The values in the table come from PBE+D3(BJ) calculations in VASP and give the energy above the bulk and band gap of 9 single layers that contain fluorine.

```
crystal,energy above the bulk (J/m²),band gap (eV)
KYI2F2,0.79,0.0
ZrPtP2F2,0.34,0.0
AgSiF6,0.34,0.0
BiSbN2F2,0.49,1.8
ZrPbS2F2,0.74,2.0
TiSnF8,0.28,3.9
BaSnF4,0.27,4.2
H6CNF,0.28,4.9
AlOF,0.29,5.7
```

Where the energy above the bulk is higher, the band gap is mostly smaller. ZrPbS2F2 and ZrPtP2F2 go against this tendency: ZrPbS2F2 has the higher energy above the bulk (0.74 J/m² against 0.34 J/m²), yet its band gap is larger (2.0 eV against 0.0 eV).